Calculations with PET-MAD-S 1.6 in UPET gave the mean nearest-neighbour distance, density and formation energy of 9 crystals of three elements. The table below shows the results.

| crystal | mean nearest-neighbour distance (Å) | density (g/cm³) | formation energy (eV/atom) |
|---|---|---|---|
| ZrHfC2 (Imma) | 2.3361 | 9.5 | -1.088 |
| Al3Pd4Ge (R3) | 2.5748 | 8.2 | -0.783 |
| TiNbN2 (P4/mmm) | 2.1608 | 6.9 | -1.560 |
| Cu2GeSe3 (Cc) | 2.3857 | 5.6 | -0.292 |
| HfSnS4 (P-4m2) | 2.4859 | 5.4 | -0.908 |
| Al2CdSe4 (spinel) | 2.5806 | 5.0 | -0.927 |
| Mg3ZnTe4 (P6_3mc) | 2.7063 | 4.2 | -0.951 |
| Al2InP3 (Imm2) | 2.3936 | 3.3 | -0.608 |
| RbNaS (P4/nmm) | 2.9973 | 2.8 | -1.310 |

Most crystals with a higher density show a smaller mean nearest-neighbour distance. Al3Pd4Ge and Cu2GeSe3 are an exception. Al3Pd4Ge has the higher density (8.2 g/cm³ against 5.6 g/cm³). Yet its mean nearest-neighbour distance is larger, at 2.5748 Å against 2.3857 Å.